Calculated surface energy and mean nearest-neighbour distance of 8 films with (11-20) faces are collected in the table. All values were obtained with MACE-MPA-0 in MACE.

| crystal | crystal structure | film | surface energy (J/m²) | mean nearest-neighbour distance (Å) |
|---|---|---|---|---|
| ZrTaCN(11-20) | P3m1 | 4.7 Å | 2.6 | 2.11 |
| Nb2CN(11-20) | R-3m | 7.8 Å | 2.1 | 2.13 |
| MoN(11-20) | WC type | 10.0 Å | 2.1 | 2.11 |
| LaCuO2(11-20) | R-3m | 5.8 Å | 0.8 | 1.94 |
| Ga5As4P(11-20) | R3m | 4.0 Å | 0.5 | 2.40 |
| Al2SbP(11-20) | R3m | 6.2 Å | 0.5 | 2.41 |
| AlTlAsP(11-20) | P3m1 | 6.2 Å | 0.5 | 2.44 |
| CaZn2Sb2(11-20) | P-3m1 | 4.5 Å | 0.4 | 2.77 |

The surface energy spans from 0.4 J/m² for CaZn2Sb2(11-20) to 2.6 J/m² for ZrTaCN(11-20). A larger mean nearest-neighbour distance is, in most cases, accompanied by a lower surface energy.

The trend does not hold for ZrTaCN(11-20) and LaCuO2(11-20). Although the mean nearest-neighbour distance of ZrTaCN(11-20) is larger (2.11 Å compared with 1.94 Å), its surface energy is higher, at 2.6 J/m² against 0.8 J/m². Averaged over the 3 crystals that contain nitrogen, the surface energy is 2.3 J/m², against 0.5 J/m² for the other crystals.